For 9 crystals of space group C2/m the table gives degree of spin polarisation near the Fermi level and maximum atomic spin moment. The numbers were calculated with PBE, run in GPAW 26.7.0. Before these calculations, the structures had been relaxed with PBEsol. The formula alone gives the mean atomic mass. It does not depend on the calculations.

```
crystal,degree of spin polarisation (%),mean atomic mass (u),max. spin moment of an atom (μB)
TaMnSi2Pb2,26.69,117.74,3.5
FeAu3,60.35,161.69,2.9
TaFeSi2Pb2,22.94,117.89,2.4
FeNiRu2,3.69,79.17,2.0
CaHfMn4Si4,12.64,55.07,1.8
Co6Pd,72.90,65.72,1.8
Co3NiIr2,15.10,103.32,1.6
MnCuB8,3.43,20.50,0.5
Co5Si3Ge2,0.34,52.42,0.5
```

Crystals with a higher mean atomic mass tend to have a higher degree of spin polarisation near the Fermi level as well, though not in every case. Compare TaFeSi2Pb2 and Co6Pd. The mean atomic mass of TaFeSi2Pb2 is higher (117.89 u against 65.72 u), but its degree of spin polarisation near the Fermi level is lower (22.94 % against 72.90 %). Co6Pd has the highest degree of spin polarisation near the Fermi level in the table, 72.90 %, while Co5Si3Ge2 has the lowest, 0.34 %.